**Computed density and volume per atom for crystals of two elements**

Using GPAW at the RPBE+D4 level, we calculated the density and volume per atom of 9 crystals of two elements. The table summarizes the results. Unlike the other columns, the mean atomic mass comes directly from the formula, not from the calculations.

| crystal | density (g/cm³) | mean atomic mass (u) | volume per atom (Å³) |
|---|---|---|---|
| CuO (WC type) | 6.9 | 39.77 | 9.6 |
| GaF (CsCl type) | 4.9 | 44.36 | 14.9 |
| YSb (rock salt) | 6.1 | 105.33 | 28.7 |
| NbC (rock salt) | 7.9 | 52.46 | 11.0 |
| PtS2 (CdI2 type) | 8.8 | 86.40 | 16.4 |
| KF (rock salt) | 2.4 | 29.05 | 20.4 |
| SnSe (rock salt) | 6.3 | 98.84 | 26.2 |
| TaS2 (CdI2 type) | 7.4 | 81.69 | 18.3 |
| ZrSe2 (CdI2 type) | 5.7 | 83.06 | 24.2 |

A higher mean atomic mass mostly goes with a larger volume per atom. NbC departs from this trend: its mean atomic mass of 52.46 u exceeds the 29.05 u of KF, yet its volume per atom of 11.0 Å³ is smaller than the 20.4 Å³ of KF. The volume per atom spans from 9.6 Å³ for CuO to 28.7 Å³ for YSb.